# Table of substitution energy, distance to the site's neighbours and change in volume per atom for gallium-doped crystals

The following table gives the substitution energy, distance to the site's neighbours and change in volume per atom for 15 gallium-doped crystals. The values are results of PBE calculations run in the unnamed code.

\begin{tabular}{lrrrrr}
\hline
crystal & crystal structure & defect & substitution energy (eV) & mean distance to neighbours (Å) & change in volume (\%) \\
\hline
Sn4As3 & R-3m & Ga-doped, cell of 28 atoms & 0.1 & 2.660 & -1.77 \\
HfGe2Sn & R3m & Ga-doped, cell of 28 atoms & -0.3 & 2.538 & -1.62 \\
CdHg2Te3 & C2 & Ga-doped, cell of 24 atoms & 0.3 & 2.676 & -1.04 \\
In2CS & R3m & Ga-doped, cell of 52 atoms & -0.5 & 1.965 & -0.84 \\
PtIr7 & C2/m & Ga-doped, cell of 32 atoms & -0.8 & 2.741 & -0.22 \\
MnZn & CsCl type & Ga-doped, cell of 32 atoms & -0.1 & 2.617 & 0.22 \\
NiPdSiGe & Pmn2\_1 & Ga-doped, cell of 32 atoms & -0.1 & 2.614 & 0.50 \\
SiGe & P2\_1 & Ga-doped, cell of 32 atoms & 0.3 & 2.442 & 0.54 \\
Co4NiSi10 & R-3m & Ga-doped, cell of 45 atoms & 0.4 & 2.400 & 0.57 \\
TiCoSi & P-62m & Ga-doped, cell of 27 atoms & 1.2 & 2.543 & 0.81 \\
WSiC2 & P3m1 & Ga-doped, cell of 48 atoms & 1.1 & 2.047 & 0.89 \\
LaNi2SiSn & I4mm & Ga-doped, cell of 25 atoms & 0.4 & 2.563 & 1.09 \\
MgGeO3 & R-3 & Ga-doped, cell of 40 atoms & 4.2 & 2.108 & 1.47 \\
Si3GeO8 & P2/m & Ga-doped, cell of 48 atoms & 4.0 & 1.948 & 1.76 \\
Mg2SiGeO6 & R3 & Ga-doped, cell of 40 atoms & 4.8 & 1.995 & 2.14 \\
\hline
\end{tabular}

The crystals Ga-doped Mg2SiGeO6 and Ga-doped PtIr7 mark the two ends of the range in substitution energy, with 4.8 eV and -0.8 eV, respectively. Ordering the crystals by change in volume per atom shows that the substitution energy mostly follows. Those with a larger change in volume per atom usually have a higher substitution energy. Against this tendency, Ga-doped PtIr7 has a larger change in volume per atom than Ga-doped Sn4As3 (-0.22 % and -1.77 %) but a lower substitution energy (-0.8 eV and 0.1 eV). A comparison of group means shows that the 3 crystals that contain oxygen average 4.3 eV in substitution energy, and the others 0.2 eV.

Only neutral defects are treated, and the pure elements serve as the reservoir for exchanged atoms.